# Minimum direct gaps for crystals of space group Pmm2

Below are the minimum direct gaps of 15 crystals of space group Pmm2. These were computed, not measured. We used LDA as run in ABINIT 10.8.3. We did not relax the structures here. That had been done earlier with PBEsol. No calculation was needed for the mean atomic mass. The formula fixed it.

| crystal | mean atomic mass (u) | minimum direct gap (eV) |
|---|---|---|
| HfTiPb2O6 | 74 | 2.3 |
| KScTi2O6 | 28 | 3.1 |
| BaTi2SnO6 | 45 | 1.5 |
| Sr2HfTiO6 | 50 | 2.8 |
| HfWO5 | 63 | 0.2 |
| BaZr2PbO6 | 62 | 3.4 |
| Ba2HfTiO6 | 60 | 2.6 |
| CaZr2PbO6 | 53 | 3.5 |
| KTi2BiO6 | 44 | 2.9 |
| NbPb2BiO6 | 81 | 1.6 |
| BaTi2PbO6 | 54 | 2.1 |
| ZrHf3O8 | 63 | 4.5 |
| Sr2ZrTiO6 | 41 | 2.8 |
| Al4SbAsP2 | 46 | 0.6 |
| TaNbO5 | 51 | 2.6 |

In these crystals, the mean atomic mass did not follow the minimum direct gap in any clear way. Among the crystals that contain zirconium, 4 in all, the minimum direct gap averaged 3.5 eV. The remaining crystals averaged 2.0 eV.